The bulk modulus and Young's modulus shown here were calculated for 11 crystals of space group Pm-3m with GPAW 26.7.0 at the PBEsol level. Mean atomic masses are taken from the formulas, not from the calculations.

```
crystal  mean atomic mass (u)  bulk modulus (GPa)  Young's modulus (GPa)
Sn3PbS4                 86.45                63.0                   83.0
Y4Bi3As                132.19                64.7                   96.0
Sr3PbF8                 51.84                74.1                   82.5
Sc3SnB                  52.88                89.2                  173.3
S                       32.06                98.6                   53.5
Sc3AlC                  34.77               106.8                  208.1
Hf3AlC                 114.89               159.4                  210.4
Sc3AlN4                 27.23               219.5                  408.5
Zr3TiN4                 47.20               267.4                  409.1
Co4N                    49.95               269.0                  306.9
ZrTa3C4                 85.26               317.2                  549.6
```

Most crystals with a higher Young's modulus also have a higher bulk modulus, with some exceptions. The trend does not always hold. Y4Bi3As has a higher Young's modulus than S (96.0 GPa against 53.5 GPa), yet its bulk modulus is lower: 64.7 GPa compared with 98.6 GPa. No crystal in the table exceeds the bulk modulus of ZrTa3C4, 317.2 GPa, and none falls below that of Sn3PbS4, 63.0 GPa.